**Results for crystals that contain oxygen: longitudinal speed of sound, volume per atom and Poisson's ratio**

The table below lists the longitudinal speed of sound, volume per atom and Poisson's ratio of 12 crystals that contain oxygen, all calculated with PET-OMat-S in UPET. Not every crystal in this list is necessarily one that can be made, since calculations of this kind don't show that, and some exist only on paper.

| crystal | structure | longitudinal speed of sound (km/s) | volume per atom (Å³) | Poisson's ratio |
|---|---|---|---|---|
| BeHg3O4 | I-42m | 3.6 | 14.6 | 0.417 |
| FeRuBi2O6 | R3 | 4.2 | 13.2 | 0.356 |
| Mn2ZnCd3O6 | Cm | 4.9 | 15.2 | 0.388 |
| Ti2MnPbO6 | R3 | 5.3 | 12.1 | 0.334 |
| La2ScFeO6 | R-3 | 5.8 | 12.8 | 0.318 |
| ReW2S6O3 | Cmmm | 5.9 | 22.8 | 0.240 |
| ZnO | rock salt | 6.0 | 10.2 | 0.341 |
| Cu2WSnO6 | R-3 | 6.1 | 11.4 | 0.305 |
| La2ZnSiO6 | P4/mmm | 6.5 | 11.5 | 0.288 |
| IrRuW2O10 | Cm | 6.5 | 13.5 | 0.300 |
| FeNi3O4 | Pm-3m | 6.7 | 9.7 | 0.322 |
| TiVO4 | Pc | 8.5 | 10.5 | 0.269 |

There is a rough trend that the Poisson's ratio is lower where the longitudinal speed of sound is higher. FeNi3O4 and ReW2S6O3 do not follow this. The longitudinal speed of sound of FeNi3O4 is higher (6.7 km/s versus 5.9 km/s), but its Poisson's ratio of 0.322 is higher than the 0.240 of ReW2S6O3.

The mean Poisson's ratio is 0.282 for the 3 crystals that contain tungsten and 0.337 for all other crystals in the table. With a longitudinal speed of sound of 5.8 km/s for La2ScFeO6 and 5.9 km/s for ReW2S6O3, the two are almost equal there, yet the Poisson's ratio is 0.318 against 0.240. BeHg3O4 comes out with the highest Poisson's ratio, at 0.417, while ReW2S6O3 has the lowest Poisson's ratio, at 0.240.